Below are 12 films that contain vanadium with their density of states near the Fermi level and work function, all computed with r2SCAN using the unnamed code.

| crystal | crystal structure | film | DOS within 0.2 eV of the Fermi level (states/eV per atom) | work function (eV) |
|---|---|---|---|---|
| VO2(101) | rutile | 4.8 Å | 0.221 | 5.36 |
| VB2(10-11) | P6/mmm | 11.7 Å | 0.344 | 4.65 |
| TaVC2(110) | P4/mmm | 4.4 Å | 0.451 | 3.46 |
| TaV2MoC4(010) | C2/m | 7.5 Å | 0.566 | 4.31 |
| VCrAs2(010) | Pmc2_1 | 12.3 Å | 0.617 | 3.42 |
| VCoB2(100) | I-4m2 | 7.4 Å | 0.619 | 4.58 |
| TiVSi4(010) | Amm2 | 3.5 Å | 0.710 | 4.64 |
| V2Ru3Ge2(11-20) | R3m | 4.1 Å | 0.739 | 4.48 |
| VW3(010) | Cmmm | 8.9 Å | 0.766 | 4.84 |
| V3Cu2(001) | I4/mmm | 20.6 Å | 0.825 | 4.57 |
| VCoSi(010) | Pnma | 8.8 Å | 1.066 | 4.77 |
| V2In(110) | I4/mmm | 4.5 Å | 1.077 | 4.58 |

Of all entries, V2In(110) reaches the highest density of states near the Fermi level, 1.077 states/eV per atom, while VO2(101) has the lowest density of states near the Fermi level, 0.221 states/eV per atom. No consistent trend links work function and density of states near the Fermi level in these data. For VB2(10-11), the work function is 4.65 eV and the density of states near the Fermi level is 0.344 states/eV per atom. For V2In(110), they are 4.58 eV and 1.077 states/eV per atom. The work functions nearly agree, while the densities of states near the Fermi level do not.